Calculations with HSE06@PBE in GPAW provided the electron affinity, minimum direct gap and ionisation energy of the 15 films with (11-20) faces in the table. Atomic positions and cell parameters were taken from earlier relaxations with r2SCAN.

| crystal | crystal structure | film | electron affinity (eV) | minimum direct gap (eV) | ionisation energy (eV) |
|---|---|---|---|---|---|
| CsSbF6(11-20) | R-3 | 7.6 Å | 3.36 | 8.0 | 11.4 |
| PbSbAsO6(11-20) | P312 | 5.2 Å | 3.16 | 4.8 | 7.9 |
| MgHfIn2O6(11-20) | P-3m1 | 7.0 Å | 3.68 | 3.4 | 7.0 |
| Zn2BeSeS2(11-20) | P3m1 | 3.7 Å | 2.70 | 4.3 | 7.0 |
| MgZnSeS(11-20) | P3m1 | 6.0 Å | 3.07 | 3.7 | 6.7 |
| Mg3HgSe2S2(11-20) | P3m1 | 6.2 Å | 3.53 | 3.0 | 6.5 |
| Al2InAs3(11-20) | P3m1 | 4.1 Å | 3.35 | 2.7 | 5.9 |
| Al2AsP(11-20) | R3m | 5.9 Å | 4.81 | 1.1 | 5.9 |
| AlGaAsP(11-20) | P3m1 | 9.8 Å | 3.63 | 2.2 | 5.7 |
| AlInAs2(11-20) | R3m | 6.3 Å | 4.47 | 1.2 | 5.5 |
| In3AsP2(11-20) | P3m1 | 8.4 Å | 3.80 | 1.7 | 5.5 |
| AlInSbP(11-20) | R3m | 8.5 Å | 3.68 | 1.7 | 5.4 |
| GeSnSeS(11-20) | R3m | 8.0 Å | 3.69 | 1.6 | 5.1 |
| Si3Ge2Sn(11-20) | P3m1 | 6.0 Å, H-capped | 3.00 | 2.1 | 5.1 |
| SnPbTeSe(11-20) | R3m | 4.4 Å | 3.34 | 1.8 | 5.0 |

The minimum direct gap ranges from 1.1 eV for Al2AsP(11-20) to 8.0 eV for CsSbF6(11-20). In general, the minimum direct gap is larger where the ionisation energy is higher. Although the ionisation energy of Al2AsP(11-20) (5.9 eV) is higher than that of Si3Ge2Sn(11-20) (5.1 eV), the minimum direct gap of Al2AsP(11-20) (1.1 eV) is smaller than that of Si3Ge2Sn(11-20) (2.1 eV).